# Lattice parameter a and density calculated for crystals with the rock-salt structure

The table lists the lattice parameter a and density of 9 crystals with the rock-salt structure, as calculated with BLYP+D3 in VASP 6.6.1.

<table>
<tr><th>crystal</th><th>a (Å)</th><th>density (g/cm³)</th></tr>
<tr><td>LiF</td><td>3.939</td><td>2.8</td></tr>
<tr><td>NiO</td><td>4.222</td><td>6.6</td></tr>
<tr><td>CdO</td><td>4.823</td><td>7.6</td></tr>
<tr><td>TiTe</td><td>5.726</td><td>6.2</td></tr>
<tr><td>YSb</td><td>6.250</td><td>5.7</td></tr>
<tr><td>InTe</td><td>6.396</td><td>6.2</td></tr>
<tr><td>PbSe</td><td>6.413</td><td>7.2</td></tr>
<tr><td>BaS</td><td>6.463</td><td>4.2</td></tr>
<tr><td>LaTe</td><td>6.530</td><td>6.4</td></tr>
</table>

Among the crystals listed, LaTe has the largest lattice parameter a, at 6.530 Å, and LiF the smallest, at 3.939 Å. For these crystals, the lattice parameter a cannot be judged from the density, as no clear trend is seen.